# Overview of the density of states near the Fermi level and mean nearest-neighbour distance of sheets that contain sulfur

The following table contains calculated density of states near the Fermi level and mean nearest-neighbour distance for 12 sheets that contain sulfur. The calculations were done with rVV10 in the unnamed plane-wave code.

```
crystal                            form  DOS within 0.2 eV of the Fermi level (states/eV per atom)  mean nearest-neighbour distance (Å)
TaTeS                          4 layers                                                      0.956                                2.614
NbS2        parallel, S over a deeper S                                                      0.649                                2.505
NbMoS4                         2 layers                                                      0.555                                2.453
TaS2                           5 layers                                                      0.553                                2.498
ReMoSeS3                       2 layers                                                      0.540                                2.438
FeS                        single layer                                                      0.523                                2.185
CrGa2S4                    single layer                                                      0.394                                2.329
Nb2W2MoS10                 single layer                                                      0.388                                2.446
VSnS4                          2 layers                                                      0.382                                2.413
NbW2S6                         2 layers                                                      0.357                                2.444
Hf2Te3S                        2 layers                                                      0.202                                2.727
Nb2PdSe2S4                     2 layers                                                      0.174                                2.465
```

Of the crystals in the table, TaTeS has the highest density of states near the Fermi level (0.956 states/eV per atom) and Nb2PdSe2S4 the lowest (0.174 states/eV per atom). In this table I see no clear relation between the density of states near the Fermi level and the mean nearest-neighbour distance.